Log entry: distance to the site's neighbours and change in volume per atom of point defects in crystals that contain titanium

The table below lists distance to the site's neighbours and change in volume per atom for 13 point defects in crystals that contain titanium, all calculated with GFN1-xTB in tblite.

```
crystal  crystal structure                                                              defect  mean distance to neighbours (Å)  change in volume (%)
Ti                     hcp                                          Ir-doped, cell of 36 atoms                           2.9128                 −1.07
TiS                WC type                                           P-doped, cell of 54 atoms                           2.5295                 −0.08
Ti2CN             I4_1/amd                                          As-doped, cell of 32 atoms                           2.3577                  3.30
Ti4CN                 Cmmm                                          Sn-doped, cell of 24 atoms                           2.2901                 −1.43
Ti8C5                 R-3m                                           F-doped, cell of 26 atoms                           2.1840                  0.69
TiC              rock salt                                           B-doped, cell of 54 atoms                           2.1804                  0.44
Ti4C3N               Pm-3m                                           O-doped, cell of 32 atoms                           2.1792                  0.35
Ti7CN6                R-3m                                                             5.56% O                           2.1732                  0.47
Ti4CN3                Pmmm                                                             8.33% O                           2.1706                  0.62
Ti3CN2               P-3m1                                          Sn-doped, cell of 24 atoms                           2.1322                 −2.15
Ti2C                  R-3m                                           N-doped, cell of 36 atoms                           2.1138                 −0.32
TiN              rock salt                                                              25% Zr                           2.1121                  2.55
TiO2              P4_2/mnm  F-doped, −1.2% biaxial strain in the (001) plane, cell of 24 atoms                           2.0987                  0.73
```

- Ir-doped Ti comes out with the largest distance to the site's neighbours, 2.9128 Å. The smallest distance to the site's neighbours belongs to F-doped TiO2, at 2.0987 Å.
- Distance to the site's neighbours and change in volume per atom look unrelated in this set, at least as far as we can tell from the table.
- If we group the 9 crystals that contain carbon on their own, their distance to the site's neighbours averages 2.1979 Å. The others average 2.4133 Å.
- A close match in distance to the site's neighbours doesn't mean a close change in volume per atom. Compare Sn-doped Ti3CN2 (2.1322 Å, −2.15 %) with TiN with 25% Zr (2.1121 Å, 2.55 %).